Mean nearest-neighbour distances computed for crystals of space group P4mm that contain palladium

UPET 0.3.1 was used to calculate the mean nearest-neighbour distances of 15 crystals of space group P4mm that contain palladium with PET-OMat-S, and the results were entered in the table. The mean atomic mass came from the formula alone and needed no calculation.

```
crystal      mean nearest-neighbour distance (Å)  mean atomic mass (u)
CoPd2RuSi8                                2.4124                 49.79
Co2Pd2IrSi5                               2.4990                 66.34
MnFe2Pd5Pt2                               2.6725                108.89
MnCo2Pd                                   2.5118                 69.81
AlGaCoPd                                  2.5400                 65.51
MnFeCo3Pd3                                2.5277                 75.86
CoPdPtSi3                                 2.5417                 74.11
MnFeNiPd                                  2.5568                 68.97
MnFeCoPd                                  2.5260                 69.03
CoNiPd2Pt2                                2.6197                120.10
Fe6CoNi2Pd                                2.4901                 61.78
FeCoNi3Pd3                                2.5324                 76.26
Ti2ZnPd                                   2.6993                 66.88
FeCo3Ni3Pd                                2.5018                 64.39
NiPdSi2                                   2.3841                 55.32
```

The mean nearest-neighbour distance ranged from 2.3841 Å for NiPdSi2 to 2.6993 Å for Ti2ZnPd. The crystals with the higher mean atomic mass generally also had the larger mean nearest-neighbour distance. The tendency did not hold for FeCoNi3Pd3 and Ti2ZnPd. With a higher mean atomic mass (76.26 u against 66.88 u), FeCoNi3Pd3 nevertheless had the smaller mean nearest-neighbour distance of the two (2.5324 Å against 2.6993 Å).